I calculated degree of spin polarisation near the Fermi level and Fermi velocity for 6 crystals that contain cobalt with MGGAC, using VASP. The results are collected in the table below. For the structures, I used those obtained earlier by relaxation with PBEsol.

| crystal | degree of spin polarisation (%) | mean Fermi velocity (×10⁵ m/s) |
|---|---|---|
| Sc2InCo (P4/mmm) | 0.9 | 4.734 |
| Sc2CoPb (P4/mmm) | 3.1 | 5.085 |
| Sc2CoSn (P4/mmm) | 5.6 | 4.718 |
| Sc2GaCo (P4/mmm) | 9.9 | 4.572 |
| Sc2AlCo (P4/mmm) | 12.1 | 4.531 |
| MnCo (CsCl type) | 79.1 | 3.758 |

I find the highest degree of spin polarisation near the Fermi level for MnCo (79.1 %) and the lowest for Sc2InCo (0.9 %). Sorting by degree of spin polarisation near the Fermi level shows a tendency: the crystals with a higher degree of spin polarisation near the Fermi level mostly have a lower Fermi velocity. This does not hold for Sc2CoPb and Sc2InCo. Although Sc2CoPb has the higher degree of spin polarisation near the Fermi level (3.1 % against 0.9 %), its Fermi velocity of 5.085 ×10⁵ m/s is higher than that of Sc2InCo, 4.734 ×10⁵ m/s.